**Crystals of space group Cm that contain oxygen: band gaps**

Calculated band gaps are given for 17 crystals of space group Cm that contain oxygen. The calculations used PBE and were run in VASP. All calculations used geometries relaxed beforehand with PBEsol. The mean atomic mass is not a calculated quantity. It follows directly from the chemical formula.

```
crystal	mean atomic mass (u)	band gap (eV)
NbV3O8	31	0.000
MgGeO3	29	0.241
Co2WSiO7	40	0.326
NbVMn2O7	33	0.463
Hf2WMoO10	57	0.618
MgZnCdO3	42	0.907
Mg2Zn3CdO6	38	0.955
TaNbO5	51	2.077
W3GeSn2O15	52	2.143
TaBi2SbO8	71	2.705
HfTi3O8	38	2.884
Al2GaInO6	33	2.912
TaAl2SbO8	40	2.922
ScGaO3	33	3.036
AlGaO3	29	3.205
La3YO6	60	3.935
Sc2SiGeO7	28	4.531
```

The band gap ranges from 0.000 eV for NbV3O8 to 4.531 eV for Sc2SiGeO7. The band gap and the mean atomic mass show no consistent trend with respect to each other here. A mean band gap of 0.701 eV is found for the 3 crystals that contain magnesium, and one of 2.268 eV for the rest.